**Computed density and lattice parameter a across crystals of space group P6_3/mmc that contain carbon**

Runs with PW91 in VASP give the density and lattice parameter a of 6 crystals of space group P6_3/mmc that contain carbon shown below.

```
crystal,density (g/cm³),a (Å)
C,3.5,2.51
Ti2InC,6.1,3.15
V2InC,7.0,3.03
Nb2InC,8.1,3.20
Hf2InC,11.3,3.33
Ta2InC,12.8,3.18
```

Across the table, lattice parameters a and densities mostly rise together. Compare Ti2InC with V2InC: the lattice parameter a of Ti2InC is larger at 3.15 Å (against 3.03 Å), but its density of 6.1 g/cm³ is lower than the 7.0 g/cm³ of V2InC. Of all entries, Hf2InC has the largest lattice parameter a, 3.33 Å, and C the smallest, 2.51 Å.